The following values of lattice parameter a and Fermi velocity were obtained from optB88-vdW calculations in VASP 6.6.1 for 10 crystals with the hcp structure.

| crystal | a (Å) | mean Fermi velocity (×10⁵ m/s) |
|---|---|---|
| Ir | 2.76 | 5.031 |
| In | 3.43 | 12.394 |
| Mo | 2.76 | 5.322 |
| Tc | 2.75 | 5.210 |
| Ta | 2.89 | 4.966 |
| Nb | 2.87 | 4.524 |
| Lu | 3.47 | 3.246 |
| Al | 2.83 | 14.734 |
| Co | 2.49 | 3.387 |
| Zr | 3.22 | 3.200 |

The Fermi velocity and the lattice parameter a show no clear relation in this table. The lattice parameter a is largest for Lu, at 3.47 Å, and smallest for Co, at 2.49 Å.